For this part of the report, 8 crystals that contain niobium were calculated with PET-MAD-S 1.6 in UPET, and their minimum optical phonon frequency, elastic constant C11 and formation energy are given in the table.

```
crystal	structure	min. optical phonon at Γ (cm⁻¹)	C11 (GPa)	formation energy (eV/atom)
TaNb6P7	R-3m	42.7	226	-0.663
Ta3Nb2	I4/mmm	72.4	152	-0.001
NbRuGe	P-6m2	77.6	315	-0.402
Zr2TaNbN4	P-6m2	106.9	483	-1.651
Nb2W2CN	P4mm	112.0	404	-0.607
HfNbC	R3m	141.9	293	-0.666
TaNbMo2	Heusler	161.9	275	-0.154
TiNbSi	P3m1	189.3	166	-0.120
```

Zr2TaNbN4 came out with the highest elastic constant C11, 483 GPa, and Ta3Nb2 with the lowest elastic constant C11, 152 GPa. Crystals with a higher formation energy tended to have a lower elastic constant C11. This did not hold for NbRuGe and TaNb6P7. The formation energy of NbRuGe was higher, -0.402 eV/atom against -0.663 eV/atom, yet its elastic constant C11 was higher, 315 GPa against 226 GPa.